### Calculated band gap and ionisation energy of films that contain cadmium

Here you will find 9 films that contain cadmium with their band gap and ionisation energy, each value calculated using PBE+D3(BJ) as implemented in SIESTA 5.4.2. Be aware that the structures were not relaxed with the same method. The relaxation was done earlier with PBEsol.

```
crystal,crystal structure,film,band gap (eV),ionisation energy (eV)
MgCdSe2(110),I-42d,8.5 Å,2.3,6.088
Be2CdHgS4(11-20),P3m1,3.7 Å,2.7,5.977
MgCd4Se5(100),I-4m2,8.6 Å,1.8,5.733
CdSe(10-10),wurtzite,11.2 Å,1.4,5.733
MgZn2CdO4(010),Cm,8.3 Å,1.5,5.675
ZnCdHg4Se6(010),Cm,19.2 Å,0.5,5.433
Cd2AsBr(11-20),P3m1,6.7 Å,1.3,5.201
HgCdTe2(11-20),P3m1,6.9 Å,1.8,5.192
CdHg4Te4Se(11-20),R3m,6.8 Å,1.2,4.922
```

Looking down the table, you will see that a larger band gap mostly comes with a higher ionisation energy, although not in every case. There are exceptions, CdSe(10-10) among them. Its ionisation energy (5.733 eV) is higher than that of HgCdTe2(11-20) (5.192 eV), while its band gap (1.4 eV) is smaller than that of HgCdTe2(11-20) (1.8 eV). Among these crystals, 3 contain magnesium. Their mean ionisation energy is 5.832 eV, while the rest have a mean ionisation energy of 5.410 eV. The ionisation energy spans a range from 4.922 eV for CdHg4Te4Se(11-20) up to 6.088 eV for MgCdSe2(110), which mark the lowest and highest values in the set.